With UPET, the lattice parameter a, minimum optical phonon frequency, maximum zone-centre phonon frequency without LO shift and lattice parameter b were computed at the PET-OMat-S level for 8 crystals of space group Immm that contain tellurium, which are collected in the following table.

| crystal | a (Å) | min. optical phonon at Γ (cm⁻¹) | max. phonon at Γ, no LO shift (cm⁻¹) | b (Å) |
|---|---|---|---|---|
| Mg2ZnTeSe2 | 4.0000 | -57.5 | 216.1 | 5.545 |
| ZnCd2TeSe2 | 4.0583 | -35.3 | 132.5 | 5.742 |
| Mg3Te2Se | 4.1123 | 50.5 | 219.6 | 5.832 |
| PtGe2Te3 | 4.1306 | -52.2 | 134.6 | 5.860 |
| ZnPb2TeSe2 | 4.2398 | -70.5 | 117.9 | 6.080 |
| SnPb2TeS2 | 4.3303 | -59.1 | 177.3 | 6.168 |
| Ge2PbTe3 | 4.3592 | -96.8 | 125.8 | 6.232 |
| HgPb2Te3 | 4.5353 | -34.0 | 100.2 | 6.491 |

The lattice parameter b follows the lattice parameter a strictly: the two orderings of the crystals are the same throughout. The average lattice parameter b differs between the 4 crystals that contain lead (6.243 Å) and the rest of the table (5.745 Å).

It should be understood that a negative frequency in the table represents an imaginary one. Such a mode shows that the structure, as given, is not stable. Calculations like these leave open whether all of the crystals can be made, and some of them exist only on paper.